Crystals of space group P4mm: computed volume per atom and density

Below are the volume per atom and density of 13 crystals of space group P4mm. These were computed, not measured. We used PBE as run in VASP. The mean atomic mass came from the formula alone, not from the calculations.

```
crystal  volume per atom (Å³)  density (g/cm³)  mean atomic mass (u)
YTl4                     33.1             9.10                 181.3
Tb3YPb                   33.2             7.74                 154.6
GeSnTe3                  35.3             5.40                 114.8
B2SbI3                   30.1             4.81                  87.3
LaNbO                    17.4             7.88                  82.6
WS3                      25.7             4.53                  70.0
La2SiF2                  30.8             3.70                  68.8
SiPbS3                   28.5             3.86                  66.3
Na3ScTe                  29.1             2.75                  48.3
ZnS7                     24.6             2.45                  36.2
Be3TeO2                  13.6             3.80                  31.1
LiS3                     24.2             1.77                  25.8
B3C2                      6.8             2.77                  11.3
```

Of all the crystals, YTl4 reached the highest density: 9.10 g/cm³. LiS3 had the lowest density: 1.77 g/cm³. A higher density generally went with a higher mean atomic mass. This was a tendency, not a strict rule. Compare LaNbO with GeSnTe3. The density of LaNbO was 7.88 g/cm³, that of GeSnTe3 was 5.40 g/cm³. The mean atomic mass came to 82.6 u and 114.8 u. So the mean atomic mass of LaNbO was lower, against the tendency. Why was GeSnTe3 less dense than LaNbO despite its heavier atoms? Its atoms took up more room, 35.3 Å³ against 17.4 Å³. Density is mean atomic mass divided by volume per atom, so the volume settled it. Compare Tb3YPb with LaNbO. Their density values were close, 7.74 g/cm³ and 7.88 g/cm³. Their mean atomic mass values, 154.6 u and 82.6 u, were clearly apart. The 4 crystals that contain sulfur had a mean density of 3.15 g/cm³. The others averaged 5.33 g/cm³.